Calculated maximum gap near the Fermi level and outward shift of the neighbours for 12 point defects in crystals that contain phosphorus follow. Method: PBEsol, program: Quantum ESPRESSO.

| crystal | crystal structure | defect | max. gap near the Fermi level (eV) | mean outward shift of neighbours (Å) |
|---|---|---|---|---|
| ScInPN | R3m | In vacancy, cell of 27 atoms | 0.364 | −0.41 |
| InP | I-4m2 | P vacancy, +2% biaxial strain in the (001) plane, cell of 31 atoms | 0.709 | −0.23 |
| Al3As2P | I-4m2 | P vacancy, cell of 29 atoms | 0.995 | −0.21 |
| LaP3O9 | C222_1 | O vacancy (site 4 of 5), cell of 25 atoms | 4.176 | −0.17 |
| YPO4 | I4_1/amd | P vacancy, cell of 35 atoms | 3.306 | −0.17 |
| Ga5InP6 | Pmm2 | Ga vacancy (site 2 of 3), cell of 23 atoms | 0.980 | −0.16 |
| Al3Ga2P5 | Imm2 | Ga-on-Al antisite (site 2 of 2), cell of 30 atoms | 1.468 | 0.00 |
| Li4Zn4As3P | P-43m | Zn vacancy, cell of 23 atoms | 0.899 | 0.02 |
| GaAlP2 | R3m | Ga vacancy, +4.5% biaxial strain in the (0001) plane, cell of 27 atoms | 0.856 | 0.10 |
| GaIn3P4 | P-43m | In-on-Ga antisite, cell of 32 atoms | 0.787 | 0.15 |
| K2Be2AsP | P-6m2 | Be vacancy (next to 3 P), cell of 23 atoms | 0.240 | 0.18 |
| BaCdPF | P4/nmm | Ba vacancy, cell of 31 atoms | 1.249 | 0.27 |

The table gives no clear connection between maximum gap near the Fermi level and outward shift of the neighbours.